# Values of electron affinity and ionisation energy for sheets that contain selenium

The table lists the electron affinity and ionisation energy of 16 sheets that contain selenium, calculated with PBEsol in VASP. All structures used here had previously been relaxed with PBE.

| crystal | electron affinity (eV) | ionisation energy (eV) |
|---|---|---|
| Re3Te2Se2Br | 5.053 | 5.916 |
| Sc2Te2Se | 4.703 | 5.362 |
| InSbTe2Se | 4.977 | 5.088 |
| HfSn2SeS5 | 5.666 | 6.181 |
| Ga3TeSe2 | 4.115 | 5.625 |
| Si2Se3S | 3.282 | 6.045 |
| As2Se3 | 3.776 | 5.497 |
| ZrPtSe4 | 4.724 | 5.537 |
| Ta2W2Te4Se3S | 4.998 | 5.036 |
| Bi2TeSe2 | 4.982 | 5.997 |
| GeAsSe | 3.954 | 5.689 |
| SiSeS | 3.303 | 6.222 |
| Hf3Te2SeS3 | 4.817 | 5.042 |
| GeSe | 3.512 | 4.594 |
| BiSbTe2Se | 4.621 | 5.252 |
| TiSn2Se6 | 5.774 | 5.832 |

The ionisation energy ranges from 4.594 eV for GeSe to 6.222 eV for SiSeS. No evident pattern links the electron affinity to the ionisation energy among these crystals.